# Calculated Fermi velocity and density of states near the Fermi level for crystals of two elements

With PBE+D2 in Quantum ESPRESSO, the Fermi velocity and density of states near the Fermi level were calculated for 13 crystals of two elements. The results are listed in the table. Relaxation of the structures was done beforehand, with PBEsol. The column of mean atomic mass comes from the formula, not from the calculations.

```
crystal             mean Fermi velocity (×10⁵ m/s)  mean atomic mass (u)  DOS within 0.2 eV of the Fermi level (states/eV per atom)
CoAg2 (CdI2 type)                            3.771                 91.56                                                       0.89
CoRh (R-3m)                                  3.640                 80.92                                                       1.40
Ti2Ag (I4/mmm)                               3.273                 67.87                                                       0.72
CoCu2 (CdI2 type)                            3.976                 62.01                                                       0.76
VZn3 (Cu3Au type)                            3.737                 61.77                                                       0.47
GaNi3 (Cu3Au type)                           2.355                 61.45                                                       0.93
TiZn3 (Cu3Au type)                           3.647                 61.00                                                       0.77
FeCo2 (P-3m1)                                3.119                 57.90                                                       0.98
VNi3 (I4/mmm)                                2.757                 56.76                                                       0.65
NbN (NiAs type)                              4.707                 53.46                                                       0.20
Mg2Ag (I4/mmm)                              11.785                 52.16                                                       0.26
SiGe (NiAs type)                            11.054                 50.36                                                       0.37
LiAl3 (Cu3Au type)                          12.022                 21.97                                                       0.31
```

Crystals with a higher density of states near the Fermi level mostly have a lower Fermi velocity. This is a tendency, not a strict rule. CoAg2 is an exception. Its density of states near the Fermi level is higher than that of VNi3 (0.89 states/eV per atom against 0.65 states/eV per atom). Yet its Fermi velocity, 3.771 ×10⁵ m/s, is higher than that of VNi3, 2.757 ×10⁵ m/s. CoRh and GaNi3 form a further exception. Density of states near the Fermi level: 1.40 states/eV per atom for CoRh, 0.93 states/eV per atom for GaNi3. So the higher density of states near the Fermi level belongs to CoRh. Fermi velocity: 3.640 ×10⁵ m/s for CoRh, 2.355 ×10⁵ m/s for GaNi3. Against the tendency, the Fermi velocity of CoRh is higher.